## Table of density and mean nearest-neighbour distance for crystals that contain titanium

Below are the density and mean nearest-neighbour distance of 9 crystals that contain titanium. They were calculated, not measured. The method was PET-OMat-S, and the program was UPET 0.3.1. Unlike the other columns, the mean atomic mass is fixed by the formula.

```
crystal     structure  density (g/cm³)  mean atomic mass (u)  mean nearest-neighbour distance (Å)
Ti2Ag          I4/mmm            6.510                  67.9                                 2.84
TiOF2          P4/mmm            2.935                  25.5                                 1.91
Ti3Si3N8           Pm            3.281                  24.3                                 1.79
ZrHfTiN3         I4mm            8.818                  59.9                                 2.19
Hf2TiNiSi8         Pm            6.208                  57.4                                 2.46
TiTa2Co8Mo       P3m1           10.945                  81.4                                 2.47
TiAl8Pt3         C222            6.913                  70.7                                 2.64
Ti5TaAl2C4       P3m1            5.607                  43.5                                 2.25
Ti4Si3Ge         Cmmm            4.803                  43.5                                 2.63
```

The table shows a tendency. A higher mean atomic mass usually comes with a larger mean nearest-neighbour distance. ZrHfTiN3 does not fit this pattern when set beside Ti4Si3Ge. Its mean atomic mass is higher, 59.9 u against 43.5 u. Its mean nearest-neighbour distance is smaller, 2.19 Å against 2.63 Å. Ti2Ag has the largest mean nearest-neighbour distance of the table, 2.84 Å. Ti3Si3N8 has the smallest, 1.79 Å.